# A look at band gaps across crystals of space group Cm

Below you'll find the band gaps of 18 crystals of space group Cm. Everything was calculated in the unnamed code at the HSE03 level. All structures had already been relaxed with PBEsol before these calculations. The mean atomic mass follows directly from the chemical formula, so no calculation was needed for it.

| crystal | band gap (eV) | mean atomic mass (u) |
|---|---|---|
| Pb2Bi2Te5 | 0.28 | 163.4 |
| ZnCdHg4Te6 | 0.43 | 145.5 |
| Ag2Bi2Te3S3 | 0.23 | 111.3 |
| ZnCdHg4S6 | 0.89 | 97.7 |
| Ag2As2Te3S3 | 0.00 | 84.5 |
| Ag2As2TeSe2S3 | 0.61 | 74.7 |
| TaCrN2 | 0.00 | 65.2 |
| Ta3NbO8 | 0.00 | 63.6 |
| Si2Sn | 0.66 | 58.3 |
| Si3Ge2Sn | 0.58 | 58.0 |
| CrMoN2 | 0.00 | 44.0 |
| ScGa3O6 | 4.35 | 35.0 |
| Sc3AlInN5 | 1.82 | 34.7 |
| NbVO5 | 2.91 | 32.0 |
| Sc3AlGaN5 | 1.55 | 30.2 |
| ScAl6InN8 | 3.53 | 27.1 |
| Sc2TiSiO7 | 5.67 | 25.3 |
| ScAl3O6 | 5.98 | 22.2 |

Band gap and mean atomic mass mostly pull in opposite directions in this table. ZnCdHg4S6 and CrMoN2 don't follow the trend. The band gap of ZnCdHg4S6 is 0.89 eV, that of CrMoN2 0.00 eV, yet ZnCdHg4S6 has the higher mean atomic mass: 97.7 u against 44.0 u. There's a further exception with TaCrN2 and ZnCdHg4Te6. The band gap of ZnCdHg4Te6 (0.43 eV) is larger than that of TaCrN2 (0.00 eV), and yet the mean atomic mass of ZnCdHg4Te6, 145.5 u, is higher than that of TaCrN2, 65.2 u. The 6 crystals that contain scandium have a mean band gap of 3.82 eV, the rest 0.55 eV.